For 8 crystals that contain oxygen, the effective hole masses given below were calculated with r2SCAN, using VASP. These calculations used structures relaxed in advance with PBEsol. The mean atomic mass given in the table derives from the formula alone.

```
crystal             hole mass (mₑ)  mean atomic mass (u)
Mg3Al2O6 (R3m)                 2.8                 20.26
La3ScO6 (R3)                   1.6                 55.77
Sc2GaInSi4O14 (C2)             2.4                 27.76
ZrTiPb2O6 (P4mm)               0.5                 64.95
ZrHfO4 (R-3m)                  0.7                 55.62
HfTiPb2O6 (P4/mmm)             0.5                 73.68
PbTiO3 (P4mm)                  0.5                 60.61
ZrSiGeSnO8 (Pm)                1.7                 36.55
```

Crystals with a larger effective hole mass generally have a lower mean atomic mass. Contrary to this tendency, the mean atomic mass of La3ScO6 (55.77 u) is higher than that of ZrHfO4 (55.62 u), even though the effective hole mass of La3ScO6 (1.6 mₑ) is larger than that of ZrHfO4 (0.7 mₑ). Averaged over the 3 crystals that contain lead, the effective hole mass is 0.5 mₑ. Over the other crystals it is 1.8 mₑ.